**Point defects in crystals that contain aluminium: distance to the site's neighbours and substitution energy**

We report here the distance to the site's neighbours and substitution energy of 10 point defects in crystals that contain aluminium. Each value comes from an LDA calculation run in VASP.

\begin{tabular}{lrrrr}
\hline
crystal & crystal structure & defect & mean distance to neighbours (Å) & substitution energy (eV) \\
\hline
AlCu3 & Fm-3m & Co-doped, cell of 32 atoms & 2.446 & -0.144 \\
ScAl5N6 & R3 & Sn-doped, cell of 48 atoms & 2.138 & 5.499 \\
Al2PN & P3m1 & C-doped, cell of 36 atoms & 1.992 & 3.086 \\
Al2CS & R3m & P-doped, −2\% biaxial strain in the (0001) plane, cell of 28 atoms & 2.290 & -0.624 \\
MgAl2InSi2 & Pmn2\_1 & Sn-doped, cell of 24 atoms & 2.916 & 0.183 \\
Al3Rh2Ir & Cmmm & Sn-doped, cell of 24 atoms & 2.629 & 2.345 \\
AlRu & CsCl type & Si-doped, cell of 32 atoms & 2.508 & -0.566 \\
SrAlAg2Sb & I4mm & Na-doped, cell of 25 atoms & 3.499 & 1.881 \\
NbAl3 & I4/mmm & Hf-doped, cell of 36 atoms & 2.819 & 0.235 \\
AlRh3 & P6\_3/mmc & Ga-doped, cell of 24 atoms & 2.659 & 0.701 \\
\hline
\end{tabular}

The substitution energy ranges from −0.624 eV for P-doped Al2CS to 5.499 eV for Sn-doped ScAl5N6. The distance to the site's neighbours does not follow the substitution energy in any evident way for this set of crystals. All defects considered are neutral. Their energies are given for atoms exchanged with the pure elements.